**Outward shift of the neighbours and defect formation energy across nickel vacancies**

This page collects 7 nickel vacancies together with their outward shift of the neighbours and defect formation energy, which we calculated with PBE using VASP.

```
crystal   crystal structure                                      defect  mean outward shift of neighbours (Å)  defect formation energy (eV)
NiN2O6                 Pa-3                Ni vacancy, cell of 35 atoms                                 0.158                         2.788
Zn3Ni2Si              Fd-3m                Ni vacancy, cell of 23 atoms                                -0.035                         1.433
Al4Ni                  R-3m                Ni vacancy, cell of 34 atoms                                -0.094                         0.386
GaNi6Sn               P-6m2  Ni vacancy (site 2 of 2), cell of 23 atoms                                -0.019                         0.912
VNiSi          half-Heusler                Ni vacancy, cell of 23 atoms                                -0.242                         0.496
NiSb2                  Pnnm                Ni vacancy, cell of 23 atoms                                -0.045                         1.510
Ni3Si            Cu3Au type                Ni vacancy, cell of 31 atoms                                -0.036                         0.899
```

Of all the crystals in the table, the Ni vacancy in NiN2O6 has the largest outward shift of the neighbours at 0.158 Å, while the Ni vacancy in VNiSi has the smallest at -0.242 Å. There is a general tendency for the defect formation energy to be higher in crystals whose outward shift of the neighbours is larger, with some exceptions. One exception to this is the Ni vacancy in GaNi6Sn, which has a larger outward shift of the neighbours than the Ni vacancy in NiSb2 (-0.019 Å against -0.045 Å), yet its defect formation energy of 0.912 eV is lower than the 1.510 eV of the Ni vacancy in NiSb2. Each defect is neutral, and its energy is computed for atoms exchanged with the pure elements.